Calculated maximum atomic spin moment and gap between filled and empty levels for point defects in crystals that contain magnesium

I ran BLYP calculations in VASP for 6 point defects in crystals that contain magnesium, and the table gives their maximum atomic spin moment and gap between filled and empty levels. Before these calculations, I relaxed the crystal structures with r2SCAN.

```
crystal    crystal structure                                     defect  max. spin moment of an atom (μB)  gap between filled and empty levels (eV)
MgGeP2                 I-42d                 Sn-doped, cell of 32 atoms                               0.4                                      0.14
Mg2GeO4               spinel                  P-doped, cell of 56 atoms                               0.4                                      0.00
Mg3BN3                P4/mmm                  C-doped, cell of 56 atoms                               0.3                                      0.00
Mg2PN3                Cmc2_1                 In-doped, cell of 48 atoms                               0.3                                      0.07
Mg2SiSnN4                 Pc  N vacancy (site 1 of 4), cell of 31 atoms                               0.1                                      0.19
MgO2                    Pa-3                  B-doped, cell of 48 atoms                               0.1                                      0.00
```

Across the table, the maximum atomic spin moment and the gap between filled and empty levels vary without a clear pattern between them.